# Calculated maximum gap near the Fermi level and distance to the site's neighbours for fluorine-doped crystals

The table below lists the maximum gap near the Fermi level and distance to the site's neighbours of 11 fluorine-doped crystals, all calculated with PBEsol in the unnamed plane-wave code.

| crystal | crystal structure | defect | max. gap near the Fermi level (eV) | mean distance to neighbours (Å) |
|---|---|---|---|---|
| Tl2O | – | F-doped, sheet, cell of 36 atoms | 0.6 | 2.6430 |
| HfO2 | Pbca | F-doped, cell of 48 atoms | 3.9 | 2.3015 |
| ZrO2 | rutile | F-doped, cell of 24 atoms | 3.7 | 2.2779 |
| BaTiO3 | R3m | F-doped, cell of 35 atoms | 1.9 | 2.1882 |
| Ba2ZrTiO6 | Fm-3m | F-doped, cell of 40 atoms | 2.5 | 2.1547 |
| Al2Ga2GeO8 | C2/m | F-doped, cell of 26 atoms | 2.5 | 2.1284 |
| Al3GaO6 | Cm | F-doped, cell of 30 atoms | 3.2 | 2.1048 |
| KClO3 | P2_1/m | F-doped, cell of 40 atoms | 1.7 | 2.0589 |
| WO3 | P-42_1m | F-doped, cell of 32 atoms | 0.7 | 1.9917 |
| Li3AsO4 | Pmn2_1 | F-doped, cell of 32 atoms | 2.0 | 1.8404 |
| CaCO3 | R-3c | F-doped, cell of 40 atoms | 4.4 | 1.5129 |

The maximum gaps near the Fermi level and distances to the site's neighbours listed here do not follow each other in any evident way. The distance to the site's neighbours is largest for F-doped Tl2O and smallest for F-doped CaCO3, with values of 2.6430 Å and 1.5129 Å respectively.